The table lists the maximum shift of a host atom and defect formation energy of 17 point defects in crystals that contain boron, calculated with PBE in VASP.

```
crystal   crystal structure                                                                       defect  max. shift of a host atom (Å)  defect formation energy (eV)
TaNbB2O8              I-4m2                                          Ta-on-Nb antisite, cell of 48 atoms                          0.002                          −0.6
GaB3P4                P-43m                                                  P vacancy, cell of 31 atoms                          1.053                           2.9
OsB2                   Pmmn                                                 Os vacancy, cell of 23 atoms                          0.127                           2.5
AlBSbAs                 R3m                                           Al-on-B antisite, cell of 28 atoms                          0.280                          −2.3
ZrTaB2                 R-3m                                                 Ta vacancy, cell of 27 atoms                          0.116                           7.3
TiB2                 P6/mmm                                             N interstitial, cell of 25 atoms                          0.142                           4.7
AlBAs2                P-4m2                                          As-on-Al antisite, cell of 32 atoms                          0.140                           2.3
B8PN7                    Cm                              P-on-B antisite (site 4 of 8), cell of 48 atoms                          0.228                           7.7
B2SbP                  P3m1                                           P-on-Sb antisite, cell of 36 atoms                          0.211                          −1.9
Ni23B6                Fm-3m                                  Ni vacancy (next to 4 Ni), cell of 28 atoms                          0.128                           0.7
BP                    I-4m2         P vacancy, +1.6% biaxial strain in the (001) plane, cell of 31 atoms                          0.183                           5.7
Ni2B                 I4/mcm                                             H interstitial, cell of 25 atoms                          0.042                           0.4
GaInBAs3               P3m1                                          Ga-on-In antisite, cell of 24 atoms                          0.198                          −0.6
ZrNb3B8              P6/mmm                                          Zr-on-Nb antisite, cell of 24 atoms                          0.017                          −0.8
GaBP2                   R3m  Cu interstitial, +1.6% biaxial strain in the (0001) plane, cell of 29 atoms                          0.509                           1.9
AlBN2                   R3m                                    N vacancy (next to 1 B), cell of 27 atoms                          0.252                           4.3
Al6GaBN8              P-42m                          N vacancy (next to 3 Al and 1 Ga), cell of 31 atoms                          0.066                           4.6
```

Extremes of defect formation energy: maximum 7.7 eV (the P-on-B antisite in B8PN7), minimum −2.3 eV (the Al-on-B antisite in AlBSbAs). No clear relation between defect formation energy and maximum shift of a host atom appears in this table. Energies are for neutral defects. Atoms removed or added are exchanged with the pure elements.